Ionisation energy, electron affinity and mean nearest-neighbour distance of films that contain lead

The table lists the ionisation energy, electron affinity and mean nearest-neighbour distance of 9 films that contain lead. All values were calculated with PBE in VASP.

```
crystal,crystal structure,film,ionisation energy (eV),electron affinity (eV),mean nearest-neighbour distance (Å)
PbS(001),rock salt,12.1 Å,4.506,3.14,2.7453
PbCO3(001),Pnma,4.3 Å,5.782,2.45,1.5259
Na2MgPb(10-10),P6_3/mmc,4.5 Å,2.652,2.50,2.9554
GePb(110),zinc blende,4.6 Å,4.318,4.00,2.7726
HfPbS3(010),Pnma,7.6 Å,6.260,4.33,2.4519
MgBe2Pb2S5(100),C2/m,19.3 Å,5.345,4.84,2.2929
Pb5SeS4(100),Immm,8.6 Å,4.671,3.46,2.7775
Sn2Pb3Se3S2(11-20),R-3m,4.3 Å,4.744,3.31,2.7397
SnPbTeSe(11-20),R3m,6.7 Å,4.472,3.98,2.8158
```

Of all entries, the mean nearest-neighbour distance of Na2MgPb(10-10) is largest (2.9554 Å). That of PbCO3(001) is smallest (1.5259 Å). In most cases, a larger mean nearest-neighbour distance goes with a lower ionisation energy. Exceptions may occur. One exception is HfPbS3(010) compared with PbCO3(001): HfPbS3(010) has the larger mean nearest-neighbour distance of the two (2.4519 Å against 1.5259 Å), yet its ionisation energy is higher (6.260 eV against 5.782 eV).